### Crystals of space group P-6m2 and their densities of states near the Fermi level

For 15 crystals of space group P-6m2, we calculated the densities of states near the Fermi level with PBEsol as implemented in GPAW. The calculations used structures that had previously been relaxed with r2SCAN. The mean atomic mass in the table is not a result of the calculations. It follows directly from the chemical formula.

| crystal | DOS within 0.2 eV of the Fermi level (states/eV per atom) | mean atomic mass (u) |
|---|---|---|
| GeSn | 0.04 | 95.67 |
| Be3InAs2P | 0.29 | 46.10 |
| ZrTi2 | 1.17 | 62.32 |
| Be3InSb2P | 0.24 | 59.48 |
| Ga5Hg | 0.38 | 91.53 |
| Ta2Nb2VN5 | 0.10 | 66.87 |
| Ba2Cu2CS | 0.21 | 74.30 |
| Cu7Ag | 0.30 | 69.09 |
| Zr3WN4 | 0.41 | 64.19 |
| In5Hg | 0.45 | 129.11 |
| SnPb | 0.20 | 162.95 |
| SrAlSi | 0.42 | 47.56 |
| Cd3BiAs2P | 0.20 | 103.86 |
| Cu7Ir | 0.43 | 79.63 |
| Be3InBi2P | 0.35 | 84.40 |

The highest density of states near the Fermi level in the table belongs to ZrTi2, at 1.17 states/eV per atom, and the lowest density of states near the Fermi level to GeSn, at 0.04 states/eV per atom. In this table, the mean atomic mass and the density of states near the Fermi level show no clear relation. Along Be3InAs2P 0.29 states/eV per atom, Be3InSb2P 0.24 states/eV per atom, Be3InBi2P 0.35 states/eV per atom, where only one element changes down a group, the density of states near the Fermi level goes up at some steps and down at others.